# Properties of crystals of space group I4/mmm: density of states near the Fermi level, net spin moment per atom and degree of spin polarisation near the Fermi level

The following entries cover 14 crystals of space group I4/mmm. Their density of states near the Fermi level, net spin moment per atom and degree of spin polarisation near the Fermi level are calculated values, obtained with PBEsol in Quantum ESPRESSO. The mean atomic mass requires no calculation beyond the formula itself.

```
crystal	DOS within 0.2 eV of the Fermi level (states/eV per atom)	mean atomic mass (u)	net moment per atom (μB)	degree of spin polarisation (%)
Mn3Cd2O5	0.2	47	1.49	67
Mn3Zn2O5	0.3	38	1.41	19
Zr4CrC2N3	0.3	48	0.27	14
Mn3Hg2O5	0.4	65	1.09	27
Hf2Nb2CrN5	0.4	66	0.22	14
SrFe2Bi2	0.5	123	1.02	6
CaMn2Ge2	0.6	59	0.84	30
Mn3N2	0.7	39	1.31	35
BaMn2Sb2	0.9	98	1.42	40
Co3Cu	1.2	60	1.28	75
Ni2Cu2Ru	1.3	69	0.23	47
CoNi3	1.3	59	0.92	76
Ni2Cu	1.4	60	0.33	72
Ni2Pd	1.6	75	0.57	78
```

At one end of the range stands Ni2Pd, with a degree of spin polarisation near the Fermi level of 78 %. At the other stands SrFe2Bi2, with 6 %. On the whole, the degree of spin polarisation near the Fermi level is higher where the density of states near the Fermi level is higher.

One exception is SrFe2Bi2: its density of states near the Fermi level of 0.5 states/eV per atom is higher than the 0.2 states/eV per atom of Mn3Cd2O5, but its degree of spin polarisation near the Fermi level, 6 %, is lower than that of Mn3Cd2O5, 67 %. Moving one element down its group, as in Mn3Zn2O5 19 %, Mn3Cd2O5 67 %, Mn3Hg2O5 27 %, does not change the degree of spin polarisation near the Fermi level in one direction throughout.